Crystals of four elements with their computed Young's modulus, Poisson's ratio and longitudinal speed of sound

This entry collects 8 crystals of four elements. For each one, the Young's modulus, Poisson's ratio and longitudinal speed of sound were calculated with PET-OMAD-S, and the runs were done in UPET.

| crystal | structure | Young's modulus (GPa) | Poisson's ratio | longitudinal speed of sound (km/s) |
|---|---|---|---|---|
| SiGeSnPb5 | P222 | 34.3 | 0.34 | 2.69 |
| MgCu2GeSe4 | I-4 | 61.0 | 0.34 | 4.28 |
| Zn2CdSe2S | Cm | 63.8 | 0.33 | 4.24 |
| ZrSiGeC | P3m1 | 104.1 | 0.32 | 5.67 |
| LaLuV2O8 | I-4m2 | 110.1 | 0.31 | 5.39 |
| Tl2CdSnSb4 | Cm | 44.4 | 0.31 | 3.04 |
| ZrHf3TiN5 | Imm2 | 362.4 | 0.25 | 6.27 |
| K2AlInTe4 | I-42m | 30.4 | 0.23 | 2.75 |

In this table the longitudinal speed of sound and the Poisson's ratio show no clear relation to each other. If you separate out the 3 crystals that contain germanium, their mean Poisson's ratio comes to 0.33. The remaining crystals have a mean of 0.29.